Below, the minimum direct gaps of 12 crystals that contain selenium are shown. These values were obtained from HSE06 calculations in the unnamed plane-wave code. A separate method, r2SCAN, was used earlier to relax the structures. The mean atomic mass is not a result of the calculations. It follows from the formula.

\begin{tabular}{lrr}
\hline
crystal & mean atomic mass (u) & minimum direct gap (eV) \\
\hline
Be4Se3O (P-43m) & 36.1 & 2.595 \\
SeO2 (P2\_12\_12\_1) & 37.0 & 4.781 \\
CuSeCN (P6\_3mc) & 42.1 & 3.128 \\
Mg2TeSe (I-42d) & 63.8 & 3.221 \\
Ca4TeSe3 (Pm-3m) & 65.6 & 2.786 \\
Y2CuPSe2 (I-4m2) & 71.7 & 2.171 \\
Cu2AgPSe4 (I-42m) & 72.7 & 1.250 \\
AlAgSe2 (I-42d) & 73.2 & 2.312 \\
GaAgSe2 (P3m1) & 83.9 & 1.045 \\
GaAgSe2 (I-42d) & 83.9 & 1.407 \\
ZnGaAuSe3 (Cm) & 94.8 & 0.451 \\
SnPb2TeSe2 (Immm) & 136.4 & 0.199 \\
\hline
\end{tabular}

At the top of the range in minimum direct gap stands SeO2, with 4.781 eV. At the bottom stands SnPb2TeSe2, with 0.199 eV. The mean atomic mass and the minimum direct gap tend to move in opposite directions. A higher mean atomic mass is mostly found with a smaller minimum direct gap. Mg2TeSe is an exception. Its mean atomic mass is higher than that of Be4Se3O (63.8 u against 36.1 u). Yet its minimum direct gap, 3.221 eV, is larger than that of Be4Se3O, 2.595 eV. If only the 3 crystals that contain gallium are taken, the mean minimum direct gap is 0.968 eV. For the others, the mean is 2.494 eV.